Using the unnamed code and r2SCAN+SOC, we determined the formation energy, mean nearest-neighbour distance and density of 7 crystals that contain thorium. The table summarizes these results.

```
crystal  structure  formation energy (eV/atom)  mean nearest-neighbour distance (Å)  density (g/cm³)
ThBi     NiAs type                       -0.67                                3.278             10.4
ThBi     CsCl type                       -0.62                                3.407             12.0
ThPb        P4/mmm                       -0.44                                3.420             12.2
ThPb      I4_1/amd                       -0.39                                3.298             11.9
ThPb     CsCl type                       -0.36                                3.398             12.1
ThPb          R-3m                       -0.30                                3.440             12.0
ThCd2       P6/mmm                       -0.21                                3.066              9.9
```

The mean nearest-neighbour distance ranged from 3.066 Å for ThCd2 to 3.440 Å for ThPb (R-3m). The mean nearest-neighbour distance tended to rise with the density. The comparison of ThPb (CsCl type) with ThPb (R-3m) ran counter to this: a density of 12.1 g/cm³ against 12.0 g/cm³ came with a mean nearest-neighbour distance of 3.398 Å against 3.440 Å, so the mean nearest-neighbour distance of ThPb (CsCl type) was smaller.